We calculated the densities of states near the Fermi level of 18 crystals of three elements. The method was PW91, and the program was PySCF 2.15.1. The results fill the table below. Before these calculations, the structures had been relaxed with PBE. The mean atomic mass is not a calculated result. It follows directly from each formula.

| crystal | DOS within 0.2 eV of the Fermi level (states/eV per atom) | mean atomic mass (u) |
|---|---|---|
| Pt2SiGe (P4/mmm) | 0.50 | 123 |
| Pd2BiSb (P-6m2) | 0.48 | 136 |
| LaTaTe (P4/nmm) | 1.58 | 149 |
| PdPtGe (P-62m) | 0.24 | 125 |
| SrVO3 (cubic perovskite) | 0.34 | 37 |
| Pt6Si2Ge (P-62m) | 0.22 | 144 |
| MnFe2Si (Heusler) | 0.99 | 49 |
| PdIrGe (P-62m) | 0.66 | 124 |
| NbPbO3 (cubic perovskite) | 0.38 | 70 |
| NbMoN2 (P-3m1) | 0.40 | 54 |
| VPbO3 (cubic perovskite) | 0.37 | 61 |
| In2TeS (P4/mmm) | 0.48 | 97 |
| Ti2CN (Pmm2) | 0.74 | 30 |
| TaWMo2 (Heusler) | 0.47 | 139 |
| LaRu2P2 (I4/mmm) | 0.50 | 81 |
| Zr2CrB2 (P4/mbm) | 0.72 | 51 |
| LiSmHg2 (Heusler) | 3.04 | 140 |
| PbSbO3 (cubic perovskite) | 0.14 | 75 |

LiSmHg2 has the highest density of states near the Fermi level in the table, at 3.04 states/eV per atom. PbSbO3 has the lowest, at 0.14 states/eV per atom. The mean atomic mass and the density of states near the Fermi level show no clear link in this table. By mean atomic mass, TaWMo2 and LiSmHg2 are almost twins, at 139 u and 140 u. By density of states near the Fermi level they are not. It is 0.47 states/eV per atom for TaWMo2 and 3.04 states/eV per atom for LiSmHg2.